**Calculated minimum direct gaps for crystals of three elements**

The table below lists the minimum direct gaps of 20 crystals of three elements, calculated with LDA in VASP. Before these calculations, all structures had already been relaxed with HSE06. The mean atomic mass needed no calculation beyond the formula.

```
crystal           mean atomic mass (u)  minimum direct gap (eV)
SrTa2O6 (P-31m)                  60.61                      4.3
ZnSiO3 (R-3)                     28.29                      4.2
Li2MoO4 (spinel)                 24.83                      4.1
ZrGe2O6 (P-31m)                  36.94                      3.7
Mg2GeO4 (I-42d)                  26.46                      3.3
YVO4 (I4_1/amd)                  33.97                      2.9
SiGe5N8 (Pm)                     35.95                      2.7
LaTaO4 (Pbca)                    63.98                      2.5
Ca2PN3 (Cmce)                    25.53                      2.5
ZnMoO4 (P2/c)                    37.55                      2.3
ZnGeO3 (Pnma)                    37.20                      2.1
Ag2MoO4 (spinel)                 53.67                      1.8
MgZnSe2 (I-42d)                  61.91                      1.7
ZnSnO3 (R-3)                     46.42                      1.6
Al2AsP (Pmn2_1)                  39.96                      1.5
SrW2O6 (C2/m)                    61.25                      1.4
RhSbS (P2_13)                    85.58                      1.2
Bi2SO2 (Pnnm)                    96.40                      1.2
CaCu2S2 (P-3m1)                  46.26                      1.0
Pb2TeSe (C2/m)                  155.24                      0.5
```

In most cases, the crystals with the higher mean atomic mass showed the smaller minimum direct gap. The trend did not hold for SrTa2O6 and Ca2PN3: SrTa2O6 had the higher mean atomic mass (60.61 u, against 25.53 u for Ca2PN3), but its minimum direct gap, 4.3 eV, was larger than that of Ca2PN3, 2.5 eV. ZrGe2O6 and ZnGeO3 were close in mean atomic mass, at 36.94 u and 37.20 u, yet far apart in minimum direct gap, at 3.7 eV and 2.1 eV.